Computed effective electron mass, volume per atom and band gap, crystals that contain iodine

Calculated effective electron mass, volume per atom and band gap for 10 crystals that contain iodine are tabulated here. Method: r2SCAN+D4, program: VASP. The atomic mass column is taken from the formula and was not calculated.

| crystal | structure | electron mass (mₑ) | volume per atom (Å³) | mean atomic mass (u) | band gap (eV) |
|---|---|---|---|---|---|
| Zn2IN | P3m1 | 0.11 | 19.603 | 68 | 0.573 |
| Cu2ICl | P4mm | 0.29 | 22.427 | 72 | 1.426 |
| Ag2ICl | P4mm | 0.24 | 25.875 | 95 | 1.812 |
| BiSI | Pnma | 0.36 | 31.447 | 123 | 2.122 |
| K4ICl3 | Pm-3m | 0.42 | 34.713 | 49 | 5.245 |
| K2IBr | P4/mmm | 0.33 | 34.955 | 71 | 3.915 |
| BiTeI | P6_3mc | 0.35 | 39.042 | 154 | 1.510 |
| RbCaIBr2 | Pmma | 0.37 | 39.361 | 82 | 4.219 |
| BiI | C2/m | 0.21 | 41.347 | 168 | 0.982 |
| KI | rock salt | 0.34 | 43.925 | 83 | 4.618 |

Crystals with a larger effective electron mass mostly have a larger band gap. Not every pair follows this. For BiSI the effective electron mass is 0.36 mₑ, for KI it is 0.34 mₑ, yet the band gap of BiSI, at 2.122 eV, is smaller than the 4.618 eV of KI. BiTeI against K2IBr breaks the tendency too. The effective electron mass of BiTeI is larger (0.35 mₑ vs. 0.33 mₑ), but its band gap, 1.510 eV, is smaller than the 3.915 eV of K2IBr. Crystals that contain potassium, 3 in all, show a mean effective electron mass of 0.36 mₑ. For the others the mean is 0.28 mₑ.